## Calculated band gap, volume per atom and effective hole mass for crystals of space group R-3m

The table below lists the band gap, volume per atom and effective hole mass of 6 crystals of space group R-3m, all calculated with r2SCAN in VASP 6.6.1.

```json
[
  {"crystal": "Ba2ZnB2O6", "band gap (eV)": 4.5, "volume per atom (Å³)": 12.5, "hole mass (mₑ)": 1.4},
  {"crystal": "Zr3HfO8", "band gap (eV)": 3.9, "volume per atom (Å³)": 10.9, "hole mass (mₑ)": 0.7},
  {"crystal": "Ga4Cl7", "band gap (eV)": 3.4, "volume per atom (Å³)": 27.0, "hole mass (mₑ)": 2.7},
  {"crystal": "B6As", "band gap (eV)": 2.9, "volume per atom (Å³)": 9.2, "hole mass (mₑ)": 0.6},
  {"crystal": "NaYbS2", "band gap (eV)": 2.8, "volume per atom (Å³)": 21.6, "hole mass (mₑ)": 0.5},
  {"crystal": "YScIn2N4", "band gap (eV)": 2.4, "volume per atom (Å³)": 12.8, "hole mass (mₑ)": 0.6}
]
```

Crystals with a larger band gap mostly have a larger effective hole mass as well, although the trend is not strict. The tendency does not hold for Ba2ZnB2O6 and Ga4Cl7. Although the band gap of Ba2ZnB2O6 is larger (4.5 eV against 3.4 eV), its effective hole mass is smaller than that of Ga4Cl7 (1.4 mₑ against 2.7 mₑ).